With PBEsol in FLEUR, the net spin moments per atom were calculated for 8 crystals that contain gallium. The table collects the results. All structures were first relaxed with r2SCAN, and these relaxed structures were used here. The column for mean atomic mass comes straight from the formula of each crystal, not from the calculations.

| crystal | structure | mean atomic mass (u) | net moment per atom (μB) |
|---|---|---|---|
| Li2Mn3GaO8 | R-3m | 27 | 0.6 |
| GaFe5 | Cmmm | 58 | 1.9 |
| GaFe3 | Cu3Au type | 59 | 1.7 |
| GaFe2Co | F-43m | 60 | 1.3 |
| Ba2GaOsO6 | Fm-3m | 63 | 0.3 |
| MnGaPd2 | Heusler | 84 | 1.0 |
| MnGa4Ir3 | Im-3m | 114 | 0.1 |
| Ga4CoIr3 | Im-3m | 114 | 0.1 |

Crystals with a higher mean atomic mass mostly have a smaller net spin moment per atom, though not every pair follows this. Against this tendency, GaFe3 has a higher mean atomic mass than Li2Mn3GaO8 (59 u against 27 u) but a larger net spin moment per atom (1.7 μB against 0.6 μB). Of the entries, 3 contain iron. Their mean net spin moment per atom is 1.6 μB, while the remaining crystals average 0.4 μB.